The table below lists the calculated maximum gap near the Fermi level and change in volume per atom of 12 point defects in crystals that contain selenium, obtained with r2SCAN in VASP.

| crystal | crystal structure | defect | max. gap near the Fermi level (eV) | change in volume (%) |
|---|---|---|---|---|
| Zn6SeS5 | P3m1 | 6.67% As | 2.1 | 0.697 |
| Al2Se3 | R3 | P-doped, cell of 40 atoms | 1.8 | -0.833 |
| Zn8Se3S5 | P3m1 | 12.5% Cu | 1.3 | -1.503 |
| Cd2SeS | P3m1 | 11.1% I | 1.2 | 2.574 |
| LiGa2CuSe4 | I-4 | Si-doped, cell of 32 atoms | 1.1 | 0.624 |
| Cd3HgSeS3 | R3m | Bi-doped, cell of 32 atoms | 1.0 | 2.500 |
| Mg2Cd4TeSe5 | P3m1 | Zn-doped, cell of 48 atoms | 0.7 | -0.562 |
| MgHgSe2 | R3m | P-doped, cell of 28 atoms | 0.7 | -0.922 |
| ZnHgSeS | P3m1 | Al-doped, cell of 36 atoms | 0.6 | 1.227 |
| CuBiSeO | P4/nmm | S-doped, cell of 32 atoms | 0.6 | -0.864 |
| Pb8SeS7 | P2/m | 12.5% Sb | 0.5 | -0.921 |
| CdSe | wurtzite | 12.5% Sb | 0.5 | 2.151 |

Knowing the change in volume per atom of a crystal here tells us little about its maximum gap near the Fermi level. Among these crystals, Cd2SeS with 11.1% I has the largest change in volume per atom at 2.574 %, while Zn8Se3S5 with 12.5% Cu has the smallest at -1.503 %.